### Calculated minimum optical phonon frequency and elastic constant C11 for crystals of four elements

The table below lists the minimum optical phonon frequency and elastic constant C11 of 8 crystals of four elements, all calculated with PET-OMat-S in UPET 0.3.1.

```
crystal     structure  min. optical phonon at Γ (cm⁻¹)  C11 (GPa)
AlCoNiIr        F-43m                              160     213.62
MnFeNi9Pd        P4mm                              102     248.93
Li2Al4NiPt       R-3m                               99     220.24
Ti3V3Tl2C2      P-4m2                               86     236.34
TiTaAl3Ni3        R3m                               82     220.77
Al4AsP2N          R3m                               67     130.31
Sr2LaFeO6         R-3                               66     154.59
Zn4TeSe2S        P3m1                               35      89.26
```

Sorted from the highest elastic constant C11 to the lowest elastic constant C11, the list starts with MnFeNi9Pd at 248.93 GPa and ends with Zn4TeSe2S at 89.26 GPa. There is a tendency in the table: a higher elastic constant C11 mostly comes with a higher minimum optical phonon frequency. Compare Ti3V3Tl2C2 with AlCoNiIr. Although Ti3V3Tl2C2 has a higher elastic constant C11 (236.34 GPa versus 213.62 GPa), its minimum optical phonon frequency is lower (86 cm⁻¹ versus 160 cm⁻¹). The 4 crystals that contain nickel have a mean elastic constant C11 of 225.89 GPa, the others one of 152.62 GPa.